Values of density, volume per atom and density of states near the Fermi level for crystals that contain lanthanum

The following table covers 11 crystals that contain lanthanum. It shows their calculated density, volume per atom and density of states near the Fermi level, obtained with r2SCAN in VASP 6.6.1.

| crystal | structure | density (g/cm³) | volume per atom (Å³) | DOS within 0.2 eV of the Fermi level (states/eV per atom) |
|---|---|---|---|---|
| LaZnNi4 | P-6m2 | 8.3 | 14.560 | 0.69 |
| La2Tl | P6_3/mmc | 8.2 | 32.738 | 1.42 |
| LaGe | Pnma | 6.5 | 26.948 | 0.77 |
| LaNiBN | P4/nmm | 7.1 | 12.950 | 0.41 |
| LaCuPO | R-3m | 5.9 | 17.542 | 0.46 |
| LaY | R3m | 5.4 | 35.198 | 1.44 |
| LaAlPb | I4_1md | 7.3 | 28.104 | 0.35 |
| La2MgAu2Sn | P3m1 | 8.5 | 26.616 | 0.71 |
| La3Al | P6_3/mmc | 6.0 | 30.922 | 1.07 |
| La2MgCu2 | P4/mbm | 5.8 | 24.669 | 0.85 |
| LaRh3B2 | P6/mmm | 9.5 | 13.660 | 0.50 |

LaY has the largest volume per atom in the table, 35.198 Å³. At the other end, LaNiBN has the smallest volume per atom, 12.950 Å³. The volume per atom and the density of states near the Fermi level tend to move together. A crystal with a larger volume per atom usually has a higher density of states near the Fermi level as well. Not every pair fits. Compare LaAlPb (volume per atom 28.104 Å³, density of states near the Fermi level 0.35 states/eV per atom) with LaZnNi4 (volume per atom 14.560 Å³, density of states near the Fermi level 0.69 states/eV per atom). The volume per atom is larger for LaAlPb, and yet the density of states near the Fermi level is lower.